For 14 crystals that contain gallium, the volume per atom and minimum direct gap were calculated at the r2SCAN level in VASP 6.6.1. The results are tabulated below. The mean atomic mass column was taken from the formula, not from the calculations.

| crystal | structure | mean atomic mass (u) | volume per atom (Å³) | minimum direct gap (eV) |
|---|---|---|---|---|
| Sc2AlGaN4 | P2/m | 30.3 | 10.149 | 1.5 |
| Ga3AsN2 | Cmc2_1 | 52.0 | 14.434 | 1.8 |
| Ga2InAs3 | Cmc2_1 | 79.8 | 24.502 | 0.6 |
| AlGaBP3 | P3m1 | 33.4 | 17.466 | 1.3 |
| AlGaSbP | R3m | 62.4 | 24.464 | 0.8 |
| AlGa3SbP3 | Amm2 | 56.4 | 22.385 | 0.4 |
| AlGa2InAs4 | Cm | 72.6 | 24.123 | 0.6 |
| Li2GaInS4 | I-42m | 40.8 | 21.104 | 2.6 |
| GaP | P4_2/mnm | 50.3 | 21.334 | 1.7 |
| Al2GaInSe6 | Cm | 71.2 | 28.341 | 1.8 |
| Al5GaAs2P4 | Cm | 39.9 | 21.220 | 1.9 |
| AlGa2Sb3 | Imm2 | 88.6 | 29.117 | 0.9 |
| GaInS2 | I222 | 62.2 | 23.464 | 0.3 |
| Sc2GaN3 | P3m1 | 33.6 | 13.436 | 2.8 |

Of all entries, AlGa2Sb3 had the largest volume per atom (29.117 Å³) and Sc2AlGaN4 the smallest (10.149 Å³). As a rule, where the volume per atom was larger, the mean atomic mass was higher too. Against the tendency, Al5GaAs2P4 shows a larger volume per atom than Ga3AsN2 (21.220 Å³ vs. 14.434 Å³), while its mean atomic mass is lower (39.9 u vs. 52.0 u). The mean volume per atom was 12.673 Å³ among the 3 crystals that contain nitrogen and 23.411 Å³ among the rest.